The Young's modulus, maximum zone-centre phonon frequency without LO shift, bulk modulus and density of 17 crystals of three elements are given in the table. All of them were obtained from calculations with PET-OMat-S in UPET.

| crystal | structure | Young's modulus (GPa) | max. phonon at Γ, no LO shift (cm⁻¹) | bulk modulus (GPa) | density (g/cm³) |
|---|---|---|---|---|---|
| CoNiPt2 | P3m1 | 188 | 279.2 | 214.02 | 15.5 |
| Y5GaN6 | P-6m2 | 125 | 691.4 | 126.60 | 5.0 |
| TiNbN2 | P3m1 | 105 | 566.6 | 208.84 | 5.5 |
| GaAlSb2 | P2/m | 63 | 364.9 | 43.05 | 4.6 |
| Pd2SiGe | Pmma | 109 | 286.0 | 135.03 | 8.5 |
| RuSiS4 | Cmmm | 129 | 432.1 | 103.78 | 4.1 |
| RbLaSi4 | Pmmm | 52 | 459.0 | 32.29 | 3.4 |
| Ti4Ir7Ge6 | Im-3m | 224 | 285.2 | 195.24 | 12.5 |
| Co3Ag3Sn2 | Pmm2 | 64 | 189.8 | 85.49 | 9.4 |
| NiPt2Ge | Pmn2_1 | 92 | 222.7 | 172.30 | 14.2 |
| Al8BiAs7 | Pmm2 | 93 | 372.6 | 62.28 | 4.0 |
| GaIn3Sb4 | R3m | 47 | 191.3 | 38.36 | 5.3 |
| HfSnO4 | Cmmm | 208 | 737.2 | 189.19 | 7.9 |
| LaVZn2 | P4/mmm | 56 | 192.7 | 54.13 | 6.7 |
| NbCo2Ag | Heusler | 138 | 220.6 | 183.80 | 9.6 |
| Zr2InTe3 | P-3m1 | 40 | 189.1 | 40.60 | 6.5 |
| Al5As3P2 | Cm | 106 | 416.6 | 72.62 | 3.1 |

- The Young's modulus and the bulk modulus mostly move together in this table, with a higher Young's modulus usually meaning a higher bulk modulus.
- An example that does not fit is RuSiS4, whose Young's modulus of 129 GPa is higher than the 105 GPa of TiNbN2, while its bulk modulus, at 103.78 GPa, is lower than the 208.84 GPa of TiNbN2.
- Ti4Ir7Ge6 has the highest Young's modulus in the table, at 224 GPa. The lowest Young's modulus belongs to Zr2InTe3, at 40 GPa.